### Densities of states near the Fermi level in a set of crystals that contain carbon

Here are 13 crystals that contain carbon. The columns show densities of states near the Fermi level. These are calculated values. The method is r2SCAN+rVV10, and the program is VASP 6.6.1. These calculations used fixed structures. They had been relaxed earlier with rVV10. The mean atomic mass is not a calculated result. It follows from the formula.

| crystal | structure | mean atomic mass (u) | DOS within 0.2 eV of the Fermi level (states/eV per atom) |
|---|---|---|---|
| TaC | P3m1 | 96.48 | 0.634 |
| HfC | P3m1 | 95.25 | 0.337 |
| SiSn4C3 | Pmm2 | 67.37 | 0.346 |
| SnC | P3m1 | 65.36 | 0.224 |
| InHgB2C2 | P-3m1 | 60.18 | 0.307 |
| Si3Ge2PbC2 | P3m1 | 57.59 | 0.157 |
| Si3SnPbC3 | P3m1 | 55.77 | 0.192 |
| Si4Ge2PbC3 | P3m1 | 50.08 | 0.152 |
| NaHgB2C2 | P-3m1 | 44.87 | 0.252 |
| ZrSi4Ge2C3 | P3m1 | 38.49 | 0.276 |
| Ge2C3 | R3m | 36.26 | 0.151 |
| SiC | P3m1 | 20.05 | 0.157 |
| SiC | rock salt | 20.05 | 0.128 |

A higher mean atomic mass mostly goes with a higher density of states near the Fermi level. The link is not strict. An exception is Si3Ge2PbC2 compared with ZrSi4Ge2C3. Its mean atomic mass is higher: 57.59 u versus 38.49 u. Its density of states near the Fermi level is lower: 0.157 states/eV per atom versus 0.276 states/eV per atom. TaC has the highest density of states near the Fermi level in the table, at 0.634 states/eV per atom. SiC (rock salt) has the lowest, at 0.128 states/eV per atom. TaC and HfC are close in mean atomic mass, with 96.48 u and 95.25 u. They differ clearly in density of states near the Fermi level. The values are 0.634 states/eV per atom and 0.337 states/eV per atom.